# Properties of crystals of space group R3: effective hole mass and band gap

Calculations with LDA, performed in GPAW, provide the effective hole mass and band gap of the 11 crystals of space group R3 shown below. The crystal structures were relaxed beforehand with PBEsol. As a quantity determined by the formula, the mean atomic mass is not among the calculated results.

```
crystal,mean atomic mass (u),hole mass (mₑ),band gap (eV)
Ga7As3P4,59.8,0.15,1.1
Sc2AlGaS6,37.9,0.40,1.4
Al2Te3,87.4,0.40,0.6
MgZn3Cd2O6,45.1,0.41,0.6
AlGa2N3,34.7,0.53,2.7
CsCdP3O6,39.5,1.08,3.1
Al2Se3,58.2,1.12,0.9
Al2S3,30.0,1.36,1.7
Li2TaNbO6,38.4,2.13,3.4
MgCdSn2O6,47.0,2.17,1.7
Mg2SiGeO6,24.5,2.19,4.6
```

For the series Al2S3 1.7 eV, Al2Se3 0.9 eV, Al2Te3 0.6 eV, whose members differ only in one element taken from successive periods of the same group, the band gap decreases at every step. A higher mean atomic mass tends to go with a smaller band gap, although the relation is not strict. Against this tendency, the band gap of Li2TaNbO6 is larger than that of Al2S3, 3.4 eV as opposed to 1.7 eV, even though Li2TaNbO6 has the higher mean atomic mass of the two (38.4 u as opposed to 30.0 u). In the case of Ga7As3P4 and MgZn3Cd2O6, too, the expected relation does not hold. The mean atomic mass of Ga7As3P4 is higher (59.8 u versus 45.1 u for MgZn3Cd2O6), but the band gap of Ga7As3P4 is larger (1.1 eV versus 0.6 eV). Separating the 5 crystals that contain oxygen from the rest gives mean band gap values of 2.7 eV and 1.4 eV respectively.